## Point defects in crystals that contain aluminium: maximum gap near the Fermi level, change in volume per atom and distance to the site's neighbours

The table below gives the maximum gap near the Fermi level, change in volume per atom and distance to the site's neighbours of 10 point defects in crystals that contain aluminium, calculated with r2SCAN+D3(BJ)-ATM in the unnamed plane-wave code.

| crystal | crystal structure | defect | max. gap near the Fermi level (eV) | change in volume (%) | mean distance to neighbours (Å) |
|---|---|---|---|---|---|
| AlCu2BS4 | I-4 | Sn-doped, cell of 32 atoms | 0.790 | 2.927 | 2.54 |
| LiZrAlPd | F-43m | Na-doped, cell of 32 atoms | 0.891 | 1.165 | 2.80 |
| Al4GaInAs2P4 | C2 | Ge-doped, cell of 36 atoms | 1.382 | 0.238 | 2.47 |
| MgAlInSe4 | I-4 | Ge-doped, cell of 56 atoms | 1.587 | 0.371 | 2.53 |
| Al2GaAs2P | Cm | 25% Te | 1.589 | 2.944 | 2.69 |
| Al2GaInAsP3 | Cm | Mg-doped, cell of 48 atoms | 1.618 | 0.577 | 2.49 |
| AlGaIn2P4 | Cm | 12.5% Si, −2% biaxial strain in the (001) plane | 1.624 | −0.984 | 2.28 |
| LaAlO3 | R-3c | Ag-doped, cell of 40 atoms | 2.942 | 3.592 | 2.08 |
| Al4Bi2O9 | Pbam | Sb-doped, cell of 30 atoms | 3.180 | −0.525 | 2.10 |
| GaAlN2 | P-4m2 | Si-doped, cell of 32 atoms | 3.384 | −0.298 | 1.78 |

- Of the crystals listed, Si-doped GaAlN2 has the largest maximum gap near the Fermi level, at 3.384 eV, and Sn-doped AlCu2BS4 the smallest maximum gap near the Fermi level, at 0.790 eV.
- Taken as a whole, the table suggests that a smaller distance to the site's neighbours usually accompanies a larger maximum gap near the Fermi level.
- Al2GaAs2P with 25% Te and Ge-doped Al4GaInAs2P4 illustrate an exception: the maximum gap near the Fermi level of Al2GaAs2P with 25% Te (1.589 eV) is larger than that of Ge-doped Al4GaInAs2P4 (1.382 eV), but the distance to the site's neighbours of Al2GaAs2P with 25% Te (2.69 Å) is larger than that of Ge-doped Al4GaInAs2P4 (2.47 Å).